rev-vdW-DF2 calculations in VASP 6.6.1 give the mean nearest-neighbour distance, formation energy, density and minimum direct gap of the 16 crystals of space group P4/nmm listed here.

| crystal | mean nearest-neighbour distance (Å) | formation energy (eV/atom) | density (g/cm³) | minimum direct gap (eV) |
|---|---|---|---|---|
| GeSnS2 | 2.6508 | -0.31 | 4.5 | 0.42 |
| ZnPtO2 | 2.0615 | -0.64 | 9.8 | 0.81 |
| ZnPb2O3 | 2.2335 | -1.22 | 7.7 | 1.15 |
| Sn2PbO3 | 2.2672 | -1.37 | 7.2 | 1.43 |
| ZnSe | 2.5328 | -0.51 | 5.3 | 1.53 |
| Zn3Se2S | 2.4733 | -0.55 | 5.0 | 1.57 |
| MgSn2O3 | 2.1652 | -1.79 | 4.9 | 1.67 |
| SnPbO2 | 2.2786 | -1.34 | 7.7 | 1.67 |
| CdPbO2 | 2.2712 | -1.07 | 8.4 | 1.67 |
| BaSnO2 | 2.4065 | -1.89 | 6.1 | 2.32 |
| CsLiSe | 2.9796 | -1.26 | 4.2 | 2.34 |
| KLiSe | 2.8718 | -1.27 | 2.9 | 2.57 |
| GeSnF4 | 2.1814 | -2.16 | 4.9 | 2.84 |
| CaGeCl4 | 2.6358 | -1.59 | 2.9 | 3.23 |
| CaPbCl4 | 2.7932 | -1.73 | 4.1 | 3.29 |
| SrSnF4 | 2.2798 | -3.21 | 4.9 | 3.65 |

Crystals with a larger mean nearest-neighbour distance mostly have a lower density. Exceptions exist. For SnPbO2, the mean nearest-neighbour distance is 2.2786 Å and the density 7.7 g/cm³, for MgSn2O3 they are 2.1652 Å and 4.9 g/cm³, so the mean nearest-neighbour distance of SnPbO2 is larger while its density is higher. The mean density is 7.4 g/cm³ among the 7 crystals that contain oxygen and 4.3 g/cm³ among the rest. SnPbO2 and SrSnF4 have nearly the same mean nearest-neighbour distance, 2.2786 Å and 2.2798 Å, but clearly different densities, 7.7 g/cm³ and 4.9 g/cm³.